# Band gap and elastic constant C11 for crystals of space group I4/mmm that contain oxygen

The table lists the band gap and elastic constant C11 of 12 crystals of space group I4/mmm that contain oxygen. All values were calculated with PBEsol in the unnamed plane-wave code.

| crystal | band gap (eV) | C11 (GPa) |
|---|---|---|
| Ba3Bi2O6 | 0.33 | 170.9 |
| CsAuO | 1.20 | 45.5 |
| Sr2AlO4 | 0.00 | 204.0 |
| Ba8Sb4H2O | 0.52 | 70.5 |
| Sr2SiO4 | 4.15 | 229.9 |
| Ca4As2O | 1.10 | 136.5 |
| Ba2Fe2Se2OF2 | 0.00 | 124.1 |
| RbO2 | 0.00 | 36.9 |
| Mg4Bi2O | 0.00 | 95.3 |
| CsAgO | 1.43 | 40.6 |
| Ba8Bi4H2O | 0.47 | 65.7 |
| KCuO | 1.21 | 62.1 |

The elastic constant C11 gives no useful guide to the band gap for these crystals. Band gaps from PBEsol tend to be smaller than measured band gaps.